Table of band gaps for crystals of space group R3m that contain germanium

Below are 6 crystals of space group R3m that contain germanium with their band gaps. The values come from calculations with LAK, run in VASP. The crystal structures used here were relaxed beforehand with PBE. Unlike the other values, the mean atomic mass follows directly from the formula.

| crystal | mean atomic mass (u) | band gap (eV) |
|---|---|---|
| Ge2SnN4 | 46 | 1.4 |
| ZrSi4Ge5 | 57 | 0.3 |
| SiGe2Sn | 73 | 0.0 |
| SiGePbC | 80 | 0.0 |
| NbSiGeC | 51 | 0.0 |
| Si3GeC4 | 26 | 2.0 |

In general, the larger the band gap, the lower the mean atomic mass. An exception is ZrSi4Ge5. It has a larger band gap than NbSiGeC (0.3 eV and 0.0 eV), yet a higher mean atomic mass (57 u and 51 u).